Using MACE with MACE-MPA-0+D3(BJ), we calculated the lattice parameter a, maximum zone-centre phonon frequency without LO shift, transverse speed of sound and density of 16 crystals of space group Fm-3m, and the results are collected in the table.

| crystal | a (Å) | max. phonon at Γ, no LO shift (cm⁻¹) | transverse speed of sound (km/s) | density (g/cm³) |
|---|---|---|---|---|
| Sr2YFeO6 | 8.1109 | 665.32 | 3.43 | 5.2 |
| BaSrTi2O6 | 7.9284 | 782.63 | 4.53 | 5.6 |
| BaSrZr2O6 | 8.4082 | 801.13 | 4.00 | 5.6 |
| SrCaSn2O6 | 8.1276 | 826.71 | 3.93 | 5.7 |
| LiLaSn2O6 | 8.0699 | 847.44 | 3.74 | 6.1 |
| Sr2TiPbO6 | 8.1665 | 774.19 | 3.36 | 6.4 |
| Sr2LuFeO6 | 8.0381 | 648.61 | 3.25 | 6.4 |
| NaLiTa2O6 | 7.9089 | 988.95 | 3.95 | 6.5 |
| BaZr2PbO6 | 8.4169 | 795.52 | 3.47 | 6.9 |
| Sr2HfGeO6 | 7.9123 | 803.99 | 3.88 | 7.0 |
| Ba2ZrPbO6 | 8.5504 | 729.60 | 3.14 | 7.1 |
| RbLiTa2O6 | 7.9951 | 923.48 | 4.02 | 7.2 |
| Sr2HfPbO6 | 8.3617 | 793.57 | 3.22 | 7.5 |
| Ba2TaAlO6 | 7.9972 | 761.84 | 3.67 | 7.5 |
| Ba2SnPbO6 | 8.4762 | 698.85 | 3.06 | 7.6 |
| BaSrHf2O6 | 8.3032 | 815.11 | 3.61 | 7.9 |

Crystals with a higher maximum zone-centre phonon frequency without LO shift mostly have a higher transverse speed of sound as well, though not without exceptions. Consider LiLaSn2O6 and BaSrTi2O6. Although the maximum zone-centre phonon frequency without LO shift of LiLaSn2O6 is higher (847.44 cm⁻¹ against 782.63 cm⁻¹), its transverse speed of sound is lower: 3.74 km/s against 4.53 km/s. Of the entries, 5 contain lead. Their mean transverse speed of sound is 3.25 km/s, against 3.82 km/s for the remainder.